Calculations with MACE-MPA-0+D3(BJ) in MACE 0.3.16 were carried out for 11 crystals of space group P6_3mc. The table gives the resulting density and volume per atom. The mean atomic mass is derived from the formula alone and does not come from the calculations.

```
crystal  density (g/cm³)  mean atomic mass (u)  volume per atom (Å³)
CdI2                5.76                122.07                 35.22
MgTe                3.83                 75.95                 32.91
MgSe                3.29                 51.64                 26.09
Al2SeS              2.94                 41.25                 23.32
ZnHgS2              6.07                 82.52                 22.57
MgS                 2.09                 28.18                 22.38
SnS2                4.56                 60.94                 22.18
SiGeO4              2.39                 27.45                 19.08
PtO2               10.32                 75.69                 12.18
ZnO                 5.56                 40.69                 12.16
MgO                 2.82                 20.15                 11.86
```

- The volume per atom ranges from 11.86 Å³ for MgO to 35.22 Å³ for CdI2.
- On the whole, the volume per atom is larger where the mean atomic mass is higher, though the tendency is not strict.
- PtO2 and Al2SeS run against this tendency. PtO2 has the higher mean atomic mass of the two (75.69 u against 41.25 u), yet its volume per atom is smaller (12.18 Å³ against 23.32 Å³).
- For the 4 entries that contain oxygen, the volume per atom averages 13.82 Å³. The remaining entries average 26.38 Å³.